PBEsol calculations in VASP 6.6.1 gave the effective hole mass and density listed here for 6 crystals that contain gold.

| crystal | structure | hole mass (mₑ) | density (g/cm³) |
|---|---|---|---|
| K3AuSi4 | Pmmn | 0.469 | 3.11 |
| Rb4KNaAu2O2 | P4/mmm | 1.449 | 4.66 |
| Cs2AgAuBr6 | I4/mmm | 0.238 | 5.34 |
| AlGaAu2S4 | I-4 | 0.201 | 6.25 |
| RbAuSe | Cmcm | 0.743 | 6.26 |
| Y3Au3Sb4 | I-43d | 0.955 | 9.50 |

The density ranges from 3.11 g/cm³ for K3AuSi4 to 9.50 g/cm³ for Y3Au3Sb4. No clear link between effective hole mass and density appears in these values.

Some of these crystals exist only on paper, and calculations like these do not show which of them can be made.